Each row of the table below is one of 8 sheets that contain bromine. The columns give the layer spacing, mean nearest-neighbour distance, minimum direct gap and energy above the bulk, which we calculated with r2SCAN+rVV10 in the unnamed plane-wave code.

```json
[
  {"crystal": "Ti2BrN2Cl", "form": "2 layers", "layer spacing (Å)": 8.0617, "mean nearest-neighbour distance (Å)": 2.17, "minimum direct gap (eV)": 0.524, "energy above the bulk (J/m²)": 0.257},
  {"crystal": "MoTe4Br", "form": "2 layers", "layer spacing (Å)": 6.6714, "mean nearest-neighbour distance (Å)": 2.76, "minimum direct gap (eV)": 1.155, "energy above the bulk (J/m²)": 0.316},
  {"crystal": "NaLiNb2Br12", "form": "2 layers", "layer spacing (Å)": 9.9058, "mean nearest-neighbour distance (Å)": 2.55, "minimum direct gap (eV)": 1.640, "energy above the bulk (J/m²)": 0.272},
  {"crystal": "GeSnI2Br2", "form": "3 layers", "layer spacing (Å)": 6.7083, "mean nearest-neighbour distance (Å)": 2.92, "minimum direct gap (eV)": 2.040, "energy above the bulk (J/m²)": 0.203},
  {"crystal": "HfBrN", "form": "2 layers", "layer spacing (Å)": 8.6404, "mean nearest-neighbour distance (Å)": 2.33, "minimum direct gap (eV)": 2.522, "energy above the bulk (J/m²)": 0.236},
  {"crystal": "PbBr2", "form": "3 layers", "layer spacing (Å)": 6.2766, "mean nearest-neighbour distance (Å)": 3.04, "minimum direct gap (eV)": 3.027, "energy above the bulk (J/m²)": 0.184},
  {"crystal": "LiBiBr2Cl2", "form": "2 layers", "layer spacing (Å)": 4.9861, "mean nearest-neighbour distance (Å)": 2.67, "minimum direct gap (eV)": 3.502, "energy above the bulk (J/m²)": 0.230},
  {"crystal": "AlBr3", "form": "3 layers", "layer spacing (Å)": 6.2318, "mean nearest-neighbour distance (Å)": 2.50, "minimum direct gap (eV)": 4.397, "energy above the bulk (J/m²)": 0.208}
]
```

The minimum direct gap and the energy above the bulk tended to move in opposite directions. Crystals whose minimum direct gap was larger mostly had an energy above the bulk that was lower. The trend breaks for LiBiBr2Cl2 and GeSnI2Br2. Although the minimum direct gap of LiBiBr2Cl2 is larger (3.502 eV, compared with 2.040 eV for GeSnI2Br2), the energy above the bulk of LiBiBr2Cl2 is higher (0.230 J/m², compared with 0.203 J/m²).